**Density, minimum direct gap and volume per atom calculated for crystals that contain germanium**

For each of 12 crystals that contain germanium, the following table gives the density, minimum direct gap and volume per atom as calculated with N12 in VASP.

| crystal | density (g/cm³) | minimum direct gap (eV) | volume per atom (Å³) |
|---|---|---|---|
| Zr2SiGeO8 (I-4) | 5.720 | 4.427 | 9.9 |
| Zr2GeSnO8 (I-4) | 6.433 | 3.826 | 10.8 |
| Zr2TiGeO8 (I-4) | 5.734 | 3.422 | 10.4 |
| GeN2 (Pa-3) | 6.647 | 3.167 | 8.4 |
| TiZn2GeO6 (R3) | 5.916 | 2.949 | 9.7 |
| Li2MgGeSe4 (I-42m) | 3.741 | 1.750 | 23.7 |
| ZnCu2GeS4 (I-42m) | 4.481 | 0.853 | 18.2 |
| MgGeAs2 (I-42d) | 4.230 | 0.765 | 24.2 |
| MgCu2GeSe4 (I-42m) | 5.011 | 0.308 | 22.4 |
| MgAg2GeSe4 (I-42m) | 5.116 | 0.275 | 25.5 |
| MgGeSb2 (I-42d) | 4.573 | 0.258 | 30.9 |
| ZnGeAs2 (I-42d) | 5.348 | 0.215 | 22.3 |

Crystals with a larger minimum direct gap tend to have a smaller volume per atom. An exception is Zr2GeSnO8: its minimum direct gap (3.826 eV) is larger than that of TiZn2GeO6 (2.949 eV), yet its volume per atom, 10.8 Å³, is larger than that of TiZn2GeO6 (9.7 Å³). Among these crystals, Zr2SiGeO8 has the largest minimum direct gap, 4.427 eV, and ZnGeAs2 the smallest minimum direct gap, 0.215 eV.